### Density and mean nearest-neighbour distance of crystals of four elements

For 15 crystals of four elements I computed the density and mean nearest-neighbour distance using SevenNet-0 as implemented in SevenNet. The values are collected below.

```
crystal              density (g/cm³)  mean nearest-neighbour distance (Å)
CsCSN (Pnma)                     2.8                                1.815
ZrTiCd2O6 (R3)                   5.9                                2.052
KLiTa2O6 (C2)                    5.9                                2.058
CeGa2PbO6 (R32)                  8.0                                2.073
La3Si2N3O4 (I-4m2)               6.7                                2.106
Ba3Sc2O5F2 (I4/mmm)              5.2                                2.326
Ca2CrHgS4 (P4/mmm)               3.7                                2.464
Ti4Ga2FeCo5 (Amm2)               7.3                                2.471
Al2Ga3InAs6 (Cm)                 4.6                                2.494
AlGaInAs3 (Cm)                   4.7                                2.513
CaZrAl2Se6 (I-42m)               4.9                                2.603
YAlPt2P (P4/nmm)                 9.6                                2.618
AlIn2Sb2As (Cm)                  5.0                                2.628
NaLi2AgS2 (P-4m2)                3.0                                2.646
CaZrIn3Sn3 (P4mm)                6.8                                3.154
```

The highest density here belongs to YAlPt2P, at 9.6 g/cm³. At the other end is CsCSN, with 2.8 g/cm³. In this set the mean nearest-neighbour distance does not follow the density in any clear way. Mean density: 3.2 g/cm³ over the 3 crystals that contain sulfur, 6.2 g/cm³ over the rest. La3Si2N3O4 and CaZrIn3Sn3 have nearly the same density (6.7 g/cm³ and 6.8 g/cm³), but clearly different values of mean nearest-neighbour distance: 2.106 Å and 3.154 Å.